**Data brief: minimum optical phonon frequency, volume per atom and formation energy of crystals of space group Cmmm**

Calculations with PET-OMAD-S in UPET 0.3.1 gave the minimum optical phonon frequency, volume per atom and formation energy of 12 crystals of space group Cmmm, which are listed in the table. The mean atomic masses were derived from the formulas alone.

| crystal | min. optical phonon at Γ (cm⁻¹) | volume per atom (Å³) | mean atomic mass (u) | formation energy (eV/atom) |
|---|---|---|---|---|
| NbSbSe4 | -102 | 26.228 | 88.4 | -0.3060 |
| MoPbS4 | -97 | 23.027 | 71.9 | -0.1775 |
| Ta5WC6 | -66 | 10.831 | 96.7 | -0.5353 |
| ZrHf | -66 | 21.696 | 134.9 | 0.0895 |
| ZrHfSi2 | -55 | 17.333 | 81.5 | -0.5810 |
| HfSiS4 | -28 | 19.247 | 55.8 | -0.9372 |
| Ti2TaMo3 | 57 | 15.715 | 94.1 | -0.0888 |
| Au7Pd | 62 | 16.594 | 185.7 | -0.0372 |
| HfSi | 104 | 17.204 | 103.3 | -0.5308 |
| TaW | 125 | 16.532 | 182.4 | -0.0475 |
| YSc7N8 | 163 | 11.550 | 32.2 | -2.0490 |
| TiAl2 | 213 | 15.553 | 33.9 | -0.4348 |

The minimum optical phonon frequency was highest for TiAl2, with 213 cm⁻¹, and lowest for NbSbSe4, with -102 cm⁻¹. The volume per atom mostly fell as the minimum optical phonon frequency rose across the table. HfSi and Ta5WC6 went against this tendency. HfSi had the higher minimum optical phonon frequency (104 cm⁻¹ against -66 cm⁻¹), yet its volume per atom (17.204 Å³) was larger than that of Ta5WC6 (10.831 Å³). Negative entries in the phonon table stood for imaginary frequencies, which indicated that the structure was not stable in this form.